# Point defects in crystals that contain tellurium: change in volume per atom and distance to the site's neighbours

For 17 point defects in crystals that contain tellurium, the change in volume per atom and distance to the site's neighbours were obtained from PET-OMat-S calculations carried out with UPET, and the results are collected in the following table.

```
crystal        crystal structure                                             defect  change in volume (%)  mean distance to neighbours (Å)
Cd4TeS3                     P3m1                         As-doped, cell of 32 atoms                   0.6                             2.58
AlAgTe2                    I-42d                         Ge-doped, cell of 40 atoms                   0.8                             2.81
GeSn2Te2Se                  P3m1                         Cu-doped, cell of 24 atoms                  −1.3                             2.43
Cd4Te3Se                    Amm2                                             25% Ga                  −1.5                             2.75
CrTe                   NiAs type                                           8.33% Br                   0.8                             2.92
NaSc2AgTe2Se2             P4/mmm                         Mg-doped, cell of 32 atoms                   0.2                             2.85
Zn2TeSe                    P-4m2                          S-doped, cell of 32 atoms                  −2.4                             2.40
Cd3Hg3Te4Se2                  Cm                          I-doped, cell of 24 atoms                   3.6                             3.17
GeSb2Te4                    R-3m  6.25% I, +1.5% biaxial strain in the (0001) plane                   6.3                             3.43
ZrGeTe                    P4/nmm                                           6.25% Hf                  −0.1                             2.96
Cd5Te4S                      R3m                         Al-doped, cell of 30 atoms                  −0.8                             2.68
Cd4TeSe2S                   Pmm2                                            12.5% P                  −0.6                             2.51
Zn7HgTe8                      Pm                                            14.3% B                  −3.9                             2.44
AgInTe2                    I-42d                         Cd-doped, cell of 32 atoms                  −0.4                             2.86
CdHgTeSe                     R3m                         Ga-doped, cell of 28 atoms                  −1.0                             2.63
PdTe2                  CdI2 type                                            16.7% I                   2.7                             2.83
Cd5Te2SeS2                   R3m                         Br-doped, cell of 30 atoms                   0.2                             2.97
```

As a rule, those crystals whose change in volume per atom is larger also have a distance to the site's neighbours that is larger. Not every pair follows the trend. Ge-doped AlAgTe2, whose change in volume per atom is larger than that of ZrGeTe with 6.25% Hf (0.8 % versus −0.1 %), has a distance to the site's neighbours of 2.81 Å, which is smaller than the 2.96 Å found for ZrGeTe with 6.25% Hf. Similarly, whereas PdTe2 with 16.7% I has a larger change in volume per atom than Br-doped Cd5Te2SeS2 (2.7 % and 0.2 % respectively), the distance to the site's neighbours of PdTe2 with 16.7% I is smaller than that of Br-doped Cd5Te2SeS2, with values of 2.83 Å and 2.97 Å.